This table holds calculated effective electron mass, band gap and effective hole mass for 11 crystals that contain sulfur. The calculations used PBEsol as implemented in VASP 6.6.1.

| crystal | structure | electron mass (mₑ) | band gap (eV) | hole mass (mₑ) |
|---|---|---|---|---|
| Na2Cd3S4 | P-43m | 0.17 | 1.3 | 0.45 |
| Zn6Se5S | Cm | 0.11 | 1.3 | 0.30 |
| YCuS2 | P-4m2 | 0.29 | 1.2 | 1.46 |
| AlGa3Ag4S8 | C2 | 0.15 | 1.1 | 0.43 |
| Zn2Cd5S7 | R3m | 0.13 | 1.1 | 0.35 |
| CsK3Se2S4 | Cm | 0.61 | 1.1 | 1.71 |
| Mg4Cd4Te3SeS4 | Imm2 | 0.16 | 0.9 | 0.35 |
| Zr2HfPb3S9 | P3m1 | 1.10 | 0.6 | 0.75 |
| InAg6AuS4 | R-3 | 0.37 | 0.5 | 1.49 |
| Zn6TeSe3S2 | P2 | 0.08 | 0.5 | 0.35 |
| NaSbS3 | R3c | 0.41 | 0.4 | 2.85 |

For NaSbS3 the effective hole mass is 2.85 mₑ, the largest effective hole mass listed. For Zn6Se5S it is 0.30 mₑ, the smallest effective hole mass listed. In most cases, the effective hole mass is larger where the effective electron mass is larger. Compare Zr2HfPb3S9 and InAg6AuS4: effective electron mass 1.10 mₑ against 0.37 mₑ, effective hole mass 0.75 mₑ against 1.49 mₑ. Despite the larger effective electron mass, Zr2HfPb3S9 has the smaller effective hole mass.